## A table of point defects in crystals that contain sulfur with their distance to the site's neighbours, change in volume per atom and maximum gap near the Fermi level

We consider 8 point defects in crystals that contain sulfur. Their distance to the site's neighbours, change in volume per atom and maximum gap near the Fermi level, given in the table, are results of PBEsol calculations carried out in VASP.

```json
[
  {"crystal": "CdS", "crystal structure": "wurtzite", "defect": "25% Sb", "mean distance to neighbours (Å)": 2.7983, "change in volume (%)": 0.390, "max. gap near the Fermi level (eV)": 0.359},
  {"crystal": "MgSc2S4", "crystal structure": "spinel", "defect": "Pb-doped, cell of 28 atoms", "mean distance to neighbours (Å)": 2.7541, "change in volume (%)": 2.159, "max. gap near the Fermi level (eV)": 0.642},
  {"crystal": "GeSnS4", "crystal structure": "I-4", "defect": "Bi-doped, cell of 30 atoms", "mean distance to neighbours (Å)": 2.5985, "change in volume (%)": 2.827, "max. gap near the Fermi level (eV)": 1.198},
  {"crystal": "Mg2Zn3HgS6", "crystal structure": "P3m1", "defect": "In-doped, cell of 36 atoms", "mean distance to neighbours (Å)": 2.5565, "change in volume (%)": 2.485, "max. gap near the Fermi level (eV)": 0.798},
  {"crystal": "Cd3HgS4", "crystal structure": "P-43m", "defect": "Zn-doped, cell of 32 atoms", "mean distance to neighbours (Å)": 2.3461, "change in volume (%)": -1.746, "max. gap near the Fermi level (eV)": 0.713},
  {"crystal": "Gd2SO2", "crystal structure": "P-3m1", "defect": "8.33% N", "mean distance to neighbours (Å)": 2.2953, "change in volume (%)": 0.236, "max. gap near the Fermi level (eV)": 1.760},
  {"crystal": "Zn3SeS2", "crystal structure": "R3", "defect": "Cu-doped, cell of 24 atoms", "mean distance to neighbours (Å)": 2.2898, "change in volume (%)": -1.215, "max. gap near the Fermi level (eV)": 1.610},
  {"crystal": "CdS2", "crystal structure": "Pa-3", "defect": "Se-doped, cell of 24 atoms", "mean distance to neighbours (Å)": 2.2246, "change in volume (%)": 1.034, "max. gap near the Fermi level (eV)": 1.021}
]
```

On the whole, crystals with a larger maximum gap near the Fermi level have a smaller distance to the site's neighbours. Consider, as a counterexample, Bi-doped GeSnS4 and Zn-doped Cd3HgS4. The maximum gap near the Fermi level is 1.198 eV for Bi-doped GeSnS4 and 0.713 eV for Zn-doped Cd3HgS4, whereas the distance to the site's neighbours is 2.5985 Å and 2.3461 Å, so the distance to the site's neighbours of Bi-doped GeSnS4 is larger despite its larger maximum gap near the Fermi level. A second exception is found in Gd2SO2 with 8.33% N and Se-doped CdS2: Gd2SO2 with 8.33% N has the larger maximum gap near the Fermi level (1.760 eV against 1.021 eV), yet its distance to the site's neighbours of 2.2953 Å is larger than that of Se-doped CdS2, which is 2.2246 Å.